**Density of states near the Fermi level and work function of films with (100) faces that contain germanium**

The following values of density of states near the Fermi level and work function were obtained by calculation for 12 films with (100) faces that contain germanium. All calculations used PBEsol as implemented in the unnamed plane-wave code.

```
crystal             crystal structure                    film  DOS within 0.2 eV of the Fermi level (states/eV per atom)  work function (eV)
BaAg2Ge2(100)                  I4/mmm                   9.1 Å                                                        0.4                3.74
LaCo2Ge2(100)                  I4/mmm                   6.0 Å                                                        0.9                3.86
Hf3Ge2(100)                    P4/mbm                   3.5 Å                                                        1.4                3.96
TiGe2(100)                       Fddd                   3.7 Å                                                        0.8                4.07
ThCu2Ge2(100)                  I4/mmm                   8.3 Å                                                        0.5                4.12
VNi4Si2Ge(100)                      –   9 Å, V at the surface                                                        0.7                4.21
Hf2Ge2SbAs(100)                     –  8 Å, As at the surface                                                        0.6                4.25
Ti2Si3Ge(100)                      C2                   4.2 Å                                                        0.6                4.30
NbNiGe2(100)                   P4/nmm                  11.0 Å                                                        0.8                4.56
Co2Ni3Pd5Ge10(100)                  –  9 Å, Co at the surface                                                        0.5                4.68
CoNiSiGe(100)                    P2_1                   4.5 Å                                                        0.7                4.76
Co5Si3Ge2(100)                   C2/m                   6.0 Å                                                        0.6                4.85
```

Of all entries, Co5Si3Ge2(100) has the largest work function (4.85 eV) and BaAg2Ge2(100) the smallest (3.74 eV). The density of states near the Fermi level does not follow the work function in any evident way here. The mean work function is 4.55 eV among the 4 crystals that contain nickel and 4.14 eV among the remainder.